### Tabulated mean nearest-neighbour distance, surface energy, density of states near the Fermi level and work function of films with (001) faces

This table collects the mean nearest-neighbour distance, surface energy, density of states near the Fermi level and work function of 10 films with (001) faces. Each value was calculated in VASP 6.6.1 with PBE.

| crystal | crystal structure | film | mean nearest-neighbour distance (Å) | surface energy (J/m²) | DOS within 0.2 eV of the Fermi level (states/eV per atom) | work function (eV) |
|---|---|---|---|---|---|---|
| Ta2NbC3(001) | I4/mmm | 13.5 Å | 2.185 | 1.4 | 0.31 | 3.72 |
| Zr2HfCN2(001) | Immm | 14.7 Å | 2.243 | 2.3 | 0.35 | 2.43 |
| TaC(001) | rock salt | 4.5 Å | 2.158 | 1.7 | 0.38 | 3.29 |
| CoNiSiGe(001) | P2_1 | 13.8 Å | 2.343 | 0.9 | 0.50 | 4.48 |
| AuSn4(001) | Ccce | 6.7 Å | 2.737 | 0.4 | 0.56 | 3.98 |
| HfP(001) | rock salt | 10.5 Å | 2.520 | 0.8 | 0.58 | 3.64 |
| Co(001) | fcc | 8.8 Å | 2.449 | 2.5 | 1.19 | 4.59 |
| Fe2Ru(001) | Fmmm | 12.4 Å | 2.499 | 2.5 | 1.22 | 4.62 |
| Pt2Ir(001) | Immm | 16.7 Å | 2.714 | 1.9 | 1.79 | 5.34 |
| Ti2Ag(001) | I4/mmm | 6.0 Å | 2.883 | 2.7 | 2.41 | 3.98 |

- Among these crystals, Ti2Ag(001) has the highest density of states near the Fermi level, at 2.41 states/eV per atom, and Ta2NbC3(001) the lowest, at 0.31 states/eV per atom.
- A crystal with a higher density of states near the Fermi level usually also has a larger mean nearest-neighbour distance, with some exceptions.
- Fe2Ru(001) and AuSn4(001) run against this tendency. Fe2Ru(001) has the higher density of states near the Fermi level of the two (1.22 states/eV per atom and 0.56 states/eV per atom), while its mean nearest-neighbour distance is smaller (2.499 Å and 2.737 Å).